**Crystals that contain titanium: formation energy and mean nearest-neighbour distance**

The table lists formation energy and mean nearest-neighbour distance for 8 crystals that contain titanium, calculated with PBE in VASP.

```
crystal           formation energy (eV/atom)  mean nearest-neighbour distance (Å)
TiS6N2 (Fdd2)                         0.0430                                1.768
HfTiC2 (P6_3mc)                      -0.4329                                2.064
TiTaNb2N4 (R3m)                      -1.1591                                2.176
TiVSi3Ge (C2)                        -0.4273                                2.528
TiWSe2 (P-3m1)                       -0.2742                                2.591
TiSiGe (Fdd2)                        -0.4602                                2.594
TiRu (CsCl type)                     -0.7505                                2.667
Ti4Al7Co (Imm2)                      -0.4100                                2.715
```

The formation energy is highest for TiS6N2 (0.0430 eV/atom) and lowest for TiTaNb2N4 (-1.1591 eV/atom). A relation between mean nearest-neighbour distance and formation energy cannot be made out from these values.